# Ionisation energy, minimum direct gap and electron affinity in a set of films that contain oxygen

In this example we look at 16 films that contain oxygen. For each of them the table gives the ionisation energy, minimum direct gap and electron affinity, all calculated with revPBE using GPAW. Before these calculations, the crystal structures had already been relaxed with a different method, PBE.

| crystal | crystal structure | film | ionisation energy (eV) | minimum direct gap (eV) | electron affinity (eV) |
|---|---|---|---|---|---|
| GeO2(100) | Pbcn | 6.6 Å | 8.272 | 2.06 | 6.3 |
| TiSiO4(010) | Cmmm | 12.7 Å | 7.495 | 1.19 | 6.3 |
| GeSnO4(001) | P2_1/c | 5.1 Å | 7.054 | 1.08 | 6.0 |
| TiO2(100) | Pbcn | 6.9 Å | 7.675 | 2.57 | 5.1 |
| Ta2O5(010) | Pmmn | 13.1 Å | 5.477 | 1.86 | 4.6 |
| Y2Al2SeO5(11-20) | – | 11 Å, Se at the surface | 6.896 | 2.85 | 4.1 |
| Zr2SnO6(010) | – | 8 Å, Sn at the surface | 5.714 | 1.82 | 4.0 |
| ZrTiO4(010) | P2_12_12 | 10.3 Å | 6.598 | 2.85 | 3.7 |
| MgZnO2(11-20) | P3m1 | 9.9 Å | 5.590 | 2.13 | 3.5 |
| HfTiO4(001) | P2/c | 5.1 Å | 5.922 | 2.76 | 3.2 |
| Bi2SeO2(101) | I4/mmm | 11.2 Å | 4.473 | 1.55 | 3.1 |
| HfO2(100) | Pca2_1 | 10.5 Å | 6.887 | 4.24 | 2.6 |
| Al2O3(100) | C2/m | 11.6 Å | 6.806 | 4.49 | 2.4 |
| YAlO3(11-20) | – | 11 Å, O at the surface | 6.318 | 4.11 | 2.2 |
| SiO2(110) | C222_1 | 4.4 Å | 7.936 | 5.89 | 2.0 |
| ZrO2(100) | P4_2/nmc | 9.1 Å | 4.917 | 3.07 | 2.0 |

Reading down the column, we find that the minimum direct gap is largest for SiO2(110), at 5.89 eV, and smallest for GeSnO4(001), at 1.08 eV. In most cases, the crystal with the larger minimum direct gap of a pair is also the one whose electron affinity is smaller, so one property tends to fall as the other rises. We should not expect the rule to hold for every pair. For TiO2(100) and Bi2SeO2(101), the minimum direct gap values are 2.57 eV and 1.55 eV, so TiO2(100) has the larger one, but the electron affinity values are 5.1 eV and 3.1 eV, and the electron affinity of TiO2(100) is larger. A second exception comes from Y2Al2SeO5(11-20) and MgZnO2(11-20). Of the two, Y2Al2SeO5(11-20) has the larger minimum direct gap, 2.85 eV against 2.13 eV, yet its electron affinity of 4.1 eV is larger than the 3.5 eV of MgZnO2(11-20). The mean minimum direct gap is 3.82 eV for the 3 crystals that contain aluminium and 2.54 eV for the crystals that remain.